## Crystals that contain gallium: effective hole mass and minimum direct gap

Calculated with PBEsol in Quantum ESPRESSO, the effective hole mass and minimum direct gap of 18 crystals that contain gallium are collected in the table below. The mean atomic mass is not a calculated result but follows from the formula.

\begin{tabular}{lrrrr}
\hline
crystal & structure & hole mass (mₑ) & mean atomic mass (u) & minimum direct gap (eV) \\
\hline
Ga5Sb2AsP2 & Cm & 0.1 & 72.9 & 0.330 \\
Ga3As2P & Cc & 0.1 & 65.0 & 0.869 \\
Al2Ga2As3P & Cm & 0.2 & 56.1 & 0.986 \\
Al3Ga3As4P2 & P3m1 & 0.2 & 54.3 & 0.991 \\
GaB2P3 & I-4m2 & 0.2 & 30.7 & 0.374 \\
YGaIn2N4 & P3m1 & 0.3 & 55.5 & 0.422 \\
Al2GaIn2N5 & R3m & 0.4 & 42.3 & 0.707 \\
Sc4Ga3N7 & Cm & 0.5 & 34.8 & 1.491 \\
Ga3AlN4 & P-43m & 0.5 & 36.5 & 2.295 \\
AlGa6InN8 & Cm & 0.5 & 42.0 & 1.529 \\
Ga2BN3 & R3 & 0.6 & 32.0 & 2.586 \\
Al3Ga2BN6 & Cm & 0.7 & 26.3 & 3.067 \\
NaGaH4 & P4\_2/nmc & 0.8 & 16.1 & 3.957 \\
ScAl2GaO6 & P-3m1 & 0.9 & 26.5 & 3.393 \\
Sr6GaP5 & P6\_3/mcm & 0.9 & 62.5 & 1.087 \\
BaZrGa2O6 & R32 & 1.3 & 46.4 & 2.662 \\
VGaO4 & C2/m & 2.3 & 30.8 & 2.397 \\
GaBSO2 & Ima2 & 3.1 & 28.9 & 2.206 \\
\hline
\end{tabular}

- Averaged over the 4 crystals that contain oxygen, the effective hole mass is 1.9 mₑ. For the rest it is 0.4 mₑ.
- Where the minimum direct gap is larger, the effective hole mass tends to be larger too.
- Not every pair follows this. For Al3Ga2BN6, the minimum direct gap is larger than for GaBSO2 (3.067 eV against 2.206 eV), but the effective hole mass is smaller (0.7 mₑ against 3.1 mₑ).
- Another such case involves Ga3AlN4 and Sr6GaP5. Although the minimum direct gap of Ga3AlN4 (2.295 eV) is larger than that of Sr6GaP5 (1.087 eV), the effective hole mass of Ga3AlN4 is smaller, at 0.5 mₑ compared with 0.9 mₑ.